Crystals of space group Pm-3m: calculated density and volume per atom

For 10 crystals of space group Pm-3m, the density and volume per atom were computed with PBE. The program used was the unnamed code. The table summarises the results. The mean atomic mass is included for comparison. It is fixed by the formula and is not a computed result.

```json
[
  {"crystal": "H", "density (g/cm³)": 0.5, "mean atomic mass (u)": 1.01, "volume per atom (Å³)": 3.1},
  {"crystal": "Nb3C2", "density (g/cm³)": 6.9, "mean atomic mass (u)": 60.55, "volume per atom (Å³)": 14.6},
  {"crystal": "CsRh3H4", "density (g/cm³)": 6.4, "mean atomic mass (u)": 55.71, "volume per atom (Å³)": 14.5},
  {"crystal": "Au3ClO", "density (g/cm³)": 11.3, "mean atomic mass (u)": 128.47, "volume per atom (Å³)": 18.9},
  {"crystal": "Mn3SiN", "density (g/cm³)": 6.7, "mean atomic mass (u)": 41.38, "volume per atom (Å³)": 10.3},
  {"crystal": "Al7Tl", "density (g/cm³)": 3.8, "mean atomic mass (u)": 49.16, "volume per atom (Å³)": 21.5},
  {"crystal": "GaAs4", "density (g/cm³)": 4.9, "mean atomic mass (u)": 73.88, "volume per atom (Å³)": 24.9},
  {"crystal": "Pb4O", "density (g/cm³)": 6.5, "mean atomic mass (u)": 168.96, "volume per atom (Å³)": 42.9},
  {"crystal": "Bi2Te3", "density (g/cm³)": 6.6, "mean atomic mass (u)": 160.15, "volume per atom (Å³)": 40.2},
  {"crystal": "Lu3PbF", "density (g/cm³)": 10.9, "mean atomic mass (u)": 150.22, "volume per atom (Å³)": 23.0}
]
```

Of the crystals in the table, Pb4O has the largest volume per atom, 42.9 Å³, and H has the smallest, 3.1 Å³. There is a general tendency for the volume per atom to be larger where the mean atomic mass is higher. The trend does not hold for Nb3C2 and Al7Tl. Although the mean atomic mass of Nb3C2 is higher (60.55 u compared with 49.16 u), its volume per atom of 14.6 Å³ is smaller than the 21.5 Å³ of Al7Tl.